### Computed mean nearest-neighbour distance, work function and net spin moment per atom for a set of films with (010) faces

Listed below are the mean nearest-neighbour distance, work function and net spin moment per atom of 7 films with (010) faces, each computed at the PBEsol level with VASP.

```
crystal           crystal structure                     film  mean nearest-neighbour distance (Å)  work function (eV)  net moment per atom (μB)
Co3PdPt2O6(010)                C2/m                    4.2 Å                                1.860               4.660                      0.28
Co5Ir(010)                     Cmmm                   21.0 Å                                2.456               4.735                      1.37
FeNiB2(010)                    Amm2                    7.1 Å                                1.925               4.810                      0.30
Fe2Co2NiPt(010)                Amm2                    5.5 Å                                2.467               4.890                      1.78
CoNiRu(010)                    Pmm2                    5.3 Å                                2.445               4.892                      0.52
V3Mo3Se2O10(010)                  –  10 Å, Se at the surface                                1.978               4.961                      0.10
Fe3Co2(010)                    Fmmm                    5.9 Å                                2.384               5.001                      2.26
```

A tendency was seen for the net spin moment per atom to be larger in crystals with a larger mean nearest-neighbour distance. The trend was broken by Co5Ir(010) and Fe3Co2(010): although the mean nearest-neighbour distance was larger for Co5Ir(010) (2.456 Å) than for Fe3Co2(010) (2.384 Å), the net spin moment per atom of Co5Ir(010) was smaller, at 1.37 μB against 2.26 μB. Among these crystals, the mean nearest-neighbour distance reached its maximum of 2.467 Å for Fe2Co2NiPt(010) and its minimum of 1.860 Å for Co3PdPt2O6(010).